# Calculated formation energy, volume per atom and density of crystals of space group P-6m2

For 7 crystals of space group P-6m2, the formation energy, volume per atom and density were calculated with PBEsol. The calculations were run in GPAW 26.7.0, and the results are collected in the table. The mean atomic mass is not a calculated result but follows from the formula.

| crystal | formation energy (eV/atom) | mean atomic mass (u) | volume per atom (Å³) | density (g/cm³) |
|---|---|---|---|---|
| HfTa5N6 | −1.34 | 97.3 | 10.6 | 15.2 |
| InAgAu2 | −0.03 | 154.2 | 21.2 | 12.1 |
| Ta2VRu2N5 | −0.46 | 68.5 | 10.0 | 11.3 |
| In3AuPd4 | 0.00 | 120.9 | 18.1 | 11.1 |
| AgAu2Sn3 | −0.16 | 143.0 | 22.5 | 10.6 |
| Zr3Hf2Pb | −0.07 | 139.6 | 22.7 | 10.2 |
| Ag6SeC | 0.68 | 92.3 | 17.0 | 9.0 |

The volume per atom of Zr3Hf2Pb, 22.7 Å³, is the largest value in the table. At the other end, 10.0 Å³ is obtained for Ta2VRu2N5. Crystals with a higher mean atomic mass tend to have a larger volume per atom as well. InAgAu2 and Zr3Hf2Pb go against this. Although the mean atomic mass of InAgAu2 (154.2 u) is higher than that of Zr3Hf2Pb (139.6 u), a smaller volume per atom is obtained for InAgAu2: 21.2 Å³ against 22.7 Å³.